Bulk modulus, band gap, elastic constant C13 and formation energy of crystals that contain tellurium

The table lists the bulk modulus, band gap, elastic constant C13 and formation energy of 12 crystals that contain tellurium, calculated with PBEsol in VASP 6.6.1.

| crystal | structure | bulk modulus (GPa) | band gap (eV) | C13 (GPa) | formation energy (eV/atom) |
|---|---|---|---|---|---|
| Fe2SbTe | P-6m2 | 123 | 0.000 | 84.20 | −0.04 |
| Al3CuP2Te2 | P-4m2 | 72 | 0.521 | 56.64 | −0.40 |
| CaPdTe | I4_1md | 67 | 0.000 | 55.90 | −1.03 |
| YTe | WC type | 66 | 0.000 | 47.93 | −1.35 |
| MoTeO6 | P4mm | 181 | 0.321 | 42.87 | −1.41 |
| CdPb3Te2Se2 | R3m | 52 | 0.482 | 41.62 | −0.42 |
| In4GeP2Te | I-42m | 53 | 0.000 | 41.18 | −0.12 |
| In3AuSb2Te2 | P-4m2 | 46 | 0.000 | 38.77 | −0.12 |
| Li2Cu2TeSe | P4mm | 49 | 0.724 | 33.83 | −0.59 |
| CaPbTe2 | R-3m | 42 | 1.396 | 33.07 | −0.99 |
| MgHgTe2 | P4/mmm | 55 | 0.000 | 32.37 | −0.42 |
| Hg6Te3Se2S | P3m1 | 46 | 0.000 | 32.26 | −0.14 |

Where the bulk modulus is higher, the elastic constant C13 is mostly higher as well. MgHgTe2 is an exception: its bulk modulus is higher than that of In3AuSb2Te2 (55 GPa against 46 GPa), yet its elastic constant C13 is lower (32.37 GPa against 38.77 GPa). The same reversal holds for MoTeO6 relative to Al3CuP2Te2: a higher bulk modulus (181 GPa against 72 GPa) together with a lower elastic constant C13 (42.87 GPa against 56.64 GPa). The elastic constant C13 is highest for Fe2SbTe and lowest for Hg6Te3Se2S, at 84.20 GPa and 32.26 GPa.

PBEsol usually gives band gaps below the measured values.